We collect here the mean nearest-neighbour distance and surface energy of 8 films that contain silver. PET-OMAD-S calculations in UPET 0.3.1 provide every value.

```
crystal          crystal structure    film  mean nearest-neighbour distance (Å)  surface energy (J/m²)
MgAg3(100)                  I4/mmm   8.1 Å                               2.8325                    1.1
Li2ScAg2(110)                 C2/m   3.5 Å                               2.6083                    1.1
Zn3CuAg(11-20)                P3m1   4.2 Å                               2.5013                    1.0
MgAg(10-10)                   R-3m   4.3 Å                               2.7711                    0.9
Ca2AgGe(010)                  Amm2   5.8 Å                               2.8407                    0.7
In4CuAg(100)                  I422  10.2 Å                               2.7299                    0.7
CdAgSb(110)           half-Heusler   6.9 Å                               2.7757                    0.6
BaAg2SnSe4(010)               I222  11.1 Å                               2.6194                    0.2
```

Knowing the mean nearest-neighbour distance of a crystal here tells little about its surface energy.